## Results for crystals that contain scandium: band gap, effective electron mass and effective hole mass

The table lists band gap, effective electron mass and effective hole mass for 8 crystals that contain scandium, calculated with PBE in CP2K. The crystal structures had been relaxed with r2SCAN before these calculations.

| crystal | band gap (eV) | electron mass (mₑ) | hole mass (mₑ) |
|---|---|---|---|
| Y5Sc3In4N12 (I-4m2) | 0.48 | 0.245 | 0.3 |
| YScGaN3 (Pm) | 1.00 | 0.381 | 0.6 |
| YSc2Al3N6 (Cm) | 1.05 | 0.540 | 0.8 |
| YScBN3 (Pm) | 0.90 | 0.683 | 1.1 |
| ScInN2 (Pmmn) | 1.74 | 0.970 | 0.6 |
| LuScAl2O6 (I-42m) | 3.01 | 1.170 | 1.1 |
| ScHf2TaO8 (I-4) | 3.80 | 1.753 | 1.7 |
| ScAlO3 (C2/c) | 3.98 | 2.379 | 0.9 |

The band gap and the effective electron mass tend to rise together: a larger band gap usually comes with a larger effective electron mass. YScGaN3 and YScBN3 go against this. The band gap is 1.00 eV for YScGaN3 and 0.90 eV for YScBN3, while the effective electron mass is 0.381 mₑ for YScGaN3 and 0.683 mₑ for YScBN3, so YScGaN3 has the smaller effective electron mass despite its larger band gap. For the band gap, the two ends of the table are Y5Sc3In4N12 at 0.48 eV and ScAlO3 at 3.98 eV. Averaged over the 3 crystals that contain oxygen, the band gap is 3.60 eV, against 1.03 eV for the rest.